The table covers 6 point defects in crystals that contain hydrogen. Each row gives gap between filled and empty levels and maximum atomic spin moment as calculated with PBEsol, using ABINIT.

```
crystal   crystal structure                                     defect  gap between filled and empty levels (eV)  max. spin moment of an atom (μB)
PH4F                 P6_3mc                F vacancy, cell of 35 atoms                                     1.097                              0.43
Li4PH                I4_1/a                  C-doped, cell of 24 atoms                                     0.095                              0.32
NaHO                 P2_1/m               Na vacancy, cell of 23 atoms                                     0.000                              0.17
AlH3                   Pnnm  H vacancy (site 2 of 4), cell of 47 atoms                                     0.614                              0.07
SrLiTiH6              F-43m                 Pt-doped, cell of 36 atoms                                     0.000                              0.83
LiH               rock salt                 Hg-doped, cell of 54 atoms                                     0.000                              0.20
```

Averaged over the crystals that contain lithium, 3 in all, the gap between filled and empty levels is 0.032 eV. For the rest it is 0.570 eV. Between the maximum atomic spin moment and the gap between filled and empty levels, this table shows no clear relation.